# Worked example: maximum instantaneous d-shell moment, quasiparticle mass enhancement and maximum lasting d-shell moment of crystals with the fcc structure

This table gives calculated values of maximum instantaneous d-shell moment, quasiparticle mass enhancement and maximum lasting d-shell moment for 8 crystals with the fcc structure. The calculations were done with PBEsol+DMFT in w2dynamics. Before these calculations, the crystal structures were relaxed with a different method, r2SCAN. The DMFT results are for the paramagnetic state at 600 K.

```
crystal  max. instantaneous moment of a d shell (μB)  mass enhancement  max. lasting moment of a d shell (μB)
Rh                                              1.33              1.22                                    0.1
Nb                                              1.76              1.14                                    0.2
Co                                              1.61              2.19                                    0.7
Mn                                              2.11              1.77                                    0.6
Ni                                              1.04              2.25                                    0.3
Ru                                              1.60              1.22                                    0.1
Pd                                              0.73              1.29                                    0.1
Mo                                              1.78              1.13                                    0.1
```

As a rule, crystals with a larger quasiparticle mass enhancement also have a larger maximum lasting d-shell moment, though there are exceptions. Not every pair follows this. The maximum lasting d-shell moment of Pd (0.1 μB) is smaller than that of Nb (0.2 μB), even though Pd has a larger quasiparticle mass enhancement, 1.29 against 1.14. Of the crystals in the table, Ni has the largest quasiparticle mass enhancement, at 2.25, and Mo has the smallest, at 1.13.